**Calculated density of states near the Fermi level, outward shift of the neighbours and defect formation energy of point defects in crystals that contain sulfur**

The following table holds the density of states near the Fermi level, outward shift of the neighbours and defect formation energy of 6 point defects in crystals that contain sulfur. All values come from calculations with r2SCAN+D3(BJ) in VASP 6.6.1.

| crystal | crystal structure | defect | DOS within 0.4 eV of the Fermi level (states/eV per atom) | mean outward shift of neighbours (Å) | defect formation energy (eV) |
|---|---|---|---|---|---|
| Nb2ReMoS8 | Pmm2 | Nb vacancy (site 2 of 2), cell of 23 atoms | 0.54 | -0.029 | 7.94 |
| NbMo3Se4S4 | Pm | Nb-on-Mo antisite (next to 3 S and 3 Se), cell of 24 atoms | 0.33 | 0.035 | -0.59 |
| Bi3Sb3Se4S2 | P3m1 | Sb vacancy (site 3 of 3), cell of 35 atoms | 0.26 | 0.050 | 1.04 |
| NbWSe3S | P3m1 | Se-on-S antisite, cell of 24 atoms | 0.33 | 0.080 | 0.42 |
| TaWMo2S8 | P3m1 | S vacancy (site 2 of 8), cell of 35 atoms | 0.14 | 0.174 | 3.14 |
| Pt3TeSe4S | Cm | Te-on-Pt antisite (next to 2 S and 4 Se), cell of 27 atoms | 0.25 | 0.220 | 1.79 |

In this table the density of states near the Fermi level and the defect formation energy show no clear relation. The defect formation energy is highest for the Nb vacancy in Nb2ReMoS8, at 7.94 eV, and lowest for the Nb-on-Mo antisite in NbMo3Se4S4, at -0.59 eV. All defects carry no charge. Their energies assume that atoms are exchanged with the pure elements.